### Comparing elastic constant C12 and formation energy in crystals of space group Fm-3m

We calculated the elastic constant C12 and formation energy of 7 crystals of space group Fm-3m with PBE, using VASP 6.6.1. The results are shown in the table below.

```
crystal    C12 (GPa)  formation energy (eV/atom)
NaGa3          36.46                      −0.009
AlCu3         129.78                      −0.170
Sr6BiSbN2      19.04                      −0.899
Li3Ge          26.88                      −0.335
Sr6BiPN2       17.71                      −0.820
Cs2WCl6         6.69                      −1.397
Sr6BiAsN2      17.93                      −0.867
```

Comparing any two crystals in the table, the one with the higher elastic constant C12 will usually have the higher formation energy too. This is a general pattern rather than a rule without exceptions. One exception is given by Sr6BiSbN2 and Sr6BiPN2, with values of elastic constant C12 of 19.04 GPa and 17.71 GPa and values of formation energy of −0.899 eV/atom and −0.820 eV/atom. Here the crystal with the higher elastic constant C12, Sr6BiSbN2, has the lower formation energy. The crystal with the highest elastic constant C12 is AlCu3 (129.78 GPa), and the one with the lowest elastic constant C12 is Cs2WCl6 (6.69 GPa). A simple series shows a clear trend. In Sr6BiPN2 17.71 GPa, Sr6BiAsN2 17.93 GPa, Sr6BiSbN2 19.04 GPa, one element is replaced by the next one down its group, and each replacement raises the elastic constant C12.